I ran revPBE calculations in Quantum ESPRESSO for 14 crystals of three elements, and the table collects the resulting minimum direct gaps. All structures were first relaxed with r2SCAN, and the calculations start from those. I include the mean atomic mass for reference. It depends only on the formula.

```
crystal,structure,mean atomic mass (u),minimum direct gap (eV)
Ag2PbO2,C2/c,91.0,1.641
Cu2PbO2,C2/c,73.3,0.830
Na3SbSe4,I-43m,63.3,1.136
Na2PbO2,C2/c,57.0,2.155
Ga5In3N8,P3m1,50.3,0.486
KYS2,R-3m,48.0,3.112
YNbO4,P-4m2,41.0,2.151
Sc3Ga5N8,P3m1,37.2,2.177
ScNbO4,P-4m2,33.6,2.221
Na3SbO4,I-43m,31.8,2.709
ZrSiO4,F-43m,30.6,5.109
SiGeO4,F-43m,27.5,4.514
TiSiO4,F-43m,23.3,4.324
Na2CO3,C2/m,17.7,4.592
```

As a rule of thumb, the minimum direct gap and the mean atomic mass pull in opposite directions here: where the minimum direct gap is larger, the mean atomic mass tends to be lower. The rule does not hold for Ag2PbO2 compared with Ga5In3N8. Its minimum direct gap is larger (1.641 eV versus 0.486 eV), but its mean atomic mass is higher (91.0 u versus 50.3 u). I found another exception in KYS2 and Sc3Ga5N8. Although KYS2 has the larger minimum direct gap of the two, 3.112 eV versus 2.177 eV, its mean atomic mass is higher: 48.0 u against 37.2 u for Sc3Ga5N8. ZrSiO4 has the largest minimum direct gap here (5.109 eV), while Ga5In3N8 sits at the other end with 0.486 eV. The 3 crystals that contain silicon have a mean minimum direct gap of 4.649 eV, the others one of 2.110 eV.